### Calculated net spin moment per atom and formation energy of crystals of four elements

The table lists net spin moment per atom and formation energy for 6 crystals of four elements, calculated with PBE+U in VASP. The column of mean atomic mass needs no calculation, since the formula fixes it.

| crystal | structure | mean atomic mass (u) | net moment per atom (μB) | formation energy (eV/atom) |
|---|---|---|---|---|
| GdMn2GeC | Cmcm | 70 | 0.811 | -0.36 |
| Zn3Cr4Fe5O16 | C222 | 34 | 0.143 | -1.99 |
| Rb3Fe2CoF9 | P4/mmm | 40 | 0.333 | -2.73 |
| Ba5V4MoO15 | Cmmm | 49 | 0.240 | -2.81 |
| CsGaNiF6 | Imma | 42 | 0.000 | -2.84 |
| Ba2MnZn2F10 | C2/m | 43 | 0.000 | -3.32 |

Crystals that contain fluorine (3 in all) average 0.111 μB in net spin moment per atom, against 0.398 μB for the remaining ones. A larger net spin moment per atom mostly goes with a higher formation energy. An exception: Rb3Fe2CoF9 has the larger net spin moment per atom (0.333 μB against 0.143 μB for Zn3Cr4Fe5O16) but a lower formation energy (-2.73 eV/atom against -1.99 eV/atom).